### Results for crystals that contain carbon, degree of spin polarisation near the Fermi level and maximum atomic spin moment

For 13 crystals that contain carbon, I calculated degree of spin polarisation near the Fermi level and maximum atomic spin moment with PBEsol in VASP, and the table collects them. Unlike the other columns, the mean atomic mass follows from the formula alone.

<table>
<tr><th>crystal</th><th>structure</th><th>mean atomic mass (u)</th><th>degree of spin polarisation (%)</th><th>max. spin moment of an atom (μB)</th></tr>
<tr><td>Co6GeSnC2</td><td>P4/mmm</td><td>56.90</td><td>0.7</td><td>0.344</td></tr>
<tr><td>Ni8CN</td><td>P4/mmm</td><td>49.56</td><td>33.3</td><td>0.615</td></tr>
<tr><td>TiSi2SnC2</td><td>Imm2</td><td>41.13</td><td>6.6</td><td>0.668</td></tr>
<tr><td>Ni8PC</td><td>P4/mmm</td><td>51.25</td><td>37.6</td><td>0.679</td></tr>
<tr><td>TiSnPbC</td><td>Pmm2</td><td>96.45</td><td>13.5</td><td>1.027</td></tr>
<tr><td>ScMnBC</td><td>P4mm</td><td>30.68</td><td>14.7</td><td>1.167</td></tr>
<tr><td>Ti2CrC2N</td><td>I4mm</td><td>30.96</td><td>25.1</td><td>1.301</td></tr>
<tr><td>HfCr4C5</td><td>R-3m</td><td>44.65</td><td>48.0</td><td>1.379</td></tr>
<tr><td>Mn6ZnInC2</td><td>P4/mmm</td><td>53.39</td><td>39.9</td><td>1.859</td></tr>
<tr><td>TaNbCrC3</td><td>Imm2</td><td>60.31</td><td>22.9</td><td>1.962</td></tr>
<tr><td>Mn6ZnAlC2</td><td>P4/mmm</td><td>44.60</td><td>39.3</td><td>2.303</td></tr>
<tr><td>Er2H2C</td><td>I-4m2</td><td>69.71</td><td>95.9</td><td>2.724</td></tr>
<tr><td>Mn6Zn2SeC</td><td>P4/mmm</td><td>55.14</td><td>40.0</td><td>2.967</td></tr>
</table>

There is a tendency for degree of spin polarisation near the Fermi level and maximum atomic spin moment to rise together: where the degree of spin polarisation near the Fermi level is higher, the maximum atomic spin moment is usually larger too. Not every crystal follows the trend. For Ni8CN the degree of spin polarisation near the Fermi level is 33.3 %, higher than the 13.5 % of TiSnPbC, and still its maximum atomic spin moment (0.615 μB) is smaller than that of TiSnPbC (1.027 μB). The same thing happens with Ni8PC and TaNbCrC3. Although Ni8PC has a higher degree of spin polarisation near the Fermi level (37.6 % vs. 22.9 %), its maximum atomic spin moment is smaller, with 0.679 μB for Ni8PC against 1.962 μB for TaNbCrC3. The 3 crystals that contain tin have a mean degree of spin polarisation near the Fermi level of 6.9 %, the others one of 39.7 %. Take Mn6ZnInC2 and Mn6Zn2SeC: almost equal in degree of spin polarisation near the Fermi level, at 39.9 % and 40.0 %, but clearly apart in maximum atomic spin moment, at 1.859 μB and 2.967 μB. Er2H2C has the highest degree of spin polarisation near the Fermi level here (95.9 %), and Co6GeSnC2 the lowest (0.7 %).